# Crystals of space group P4/mmm that contain oxygen: minimum direct gaps

This table contains 10 crystals of space group P4/mmm that contain oxygen with their minimum direct gaps, calculated with PBE0@PBE in GPAW 26.7.0. Structure relaxation was carried out with PBE prior to the calculations reported here. Unlike the other columns, mean atomic mass does not come from the calculations but from the formula.

| crystal | minimum direct gap (eV) | mean atomic mass (u) |
|---|---|---|
| LaAl2BiO6 | 5.30 | 49.78 |
| KNaTa2O6 | 4.79 | 52.00 |
| Rb2TaNbO6 | 4.34 | 54.08 |
| TaNbAg2O6 | 4.10 | 58.56 |
| ZrHfSn2O6 | 3.42 | 60.31 |
| BaSrHf2O6 | 6.39 | 67.79 |
| Ba2SrHf3O9 | 6.33 | 69.45 |
| TaBrO2 | 4.19 | 73.21 |
| ZrHfPb2O6 | 4.20 | 78.01 |
| HfSnPb2O6 | 4.32 | 80.76 |

Minimum direct gap: maximum 6.39 eV for BaSrHf2O6, minimum 3.42 eV for ZrHfSn2O6. Across the listed crystals, minimum direct gap and mean atomic mass vary without a clear connection. For Rb2TaNbO6 and HfSnPb2O6, minimum direct gap is nearly the same, 4.34 eV and 4.32 eV. Mean atomic mass, at 54.08 u and 80.76 u, is clearly different.